We calculated the electron affinity, band gap and ionisation energy of 10 films that contain silicon. The method was HSE06@PBE. The calculations ran in GPAW 26.7.0. Structure relaxation was done separately, with LDA.

<table>
<tr><th>crystal</th><th>crystal structure</th><th>film</th><th>electron affinity (eV)</th><th>band gap (eV)</th><th>ionisation energy (eV)</th></tr>
<tr><td>Si2Ge3Sn(010)</td><td>Imm2</td><td>18.0 Å, H-capped</td><td>3.37</td><td>1.05</td><td>4.426</td></tr>
<tr><td>SiGe(001)</td><td>Pmma</td><td>22.0 Å, H-capped</td><td>3.56</td><td>1.23</td><td>4.791</td></tr>
<tr><td>SiSn(0001)</td><td>R-3m</td><td>13.7 Å, H-capped</td><td>3.64</td><td>1.19</td><td>4.827</td></tr>
<tr><td>SiGeSnN4(010)</td><td>P2_1/m</td><td>7.8 Å</td><td>5.17</td><td>1.26</td><td>6.431</td></tr>
<tr><td>Si3N4(0001)</td><td>P6_3/m</td><td>7.2 Å</td><td>3.32</td><td>3.30</td><td>6.614</td></tr>
<tr><td>Ge2SiN4(010)</td><td>P2_1/m</td><td>7.5 Å</td><td>4.49</td><td>2.22</td><td>6.711</td></tr>
<tr><td>MgSiO3(10-11)</td><td>R-3</td><td>15.6 Å</td><td>1.74</td><td>5.15</td><td>6.894</td></tr>
<tr><td>Si5S2O8(001)</td><td>–</td><td>9 Å, S at the surface</td><td>3.67</td><td>4.21</td><td>7.882</td></tr>
<tr><td>ZrSiO4(110)</td><td>I4_1/amd</td><td>4.6 Å</td><td>3.00</td><td>6.02</td><td>9.014</td></tr>
<tr><td>SiO2(110)</td><td>C222_1</td><td>4.3 Å</td><td>2.27</td><td>7.47</td><td>9.737</td></tr>
</table>

- The ionisation energy and the band gap tend to rise together. There may be exceptions.
- Not every pair follows the trend. For SiSn(0001), the ionisation energy is 4.827 eV and the band gap is 1.19 eV. For SiGe(001), they are 4.791 eV and 1.23 eV. So SiSn(0001) has the higher ionisation energy but the smaller band gap.
- Take the 4 crystals that contain oxygen. Their band gaps average 5.71 eV. The remaining crystals average 1.71 eV.
- SiO2(110) has the largest band gap, with 7.47 eV. Si2Ge3Sn(010) has the smallest, with 1.05 eV.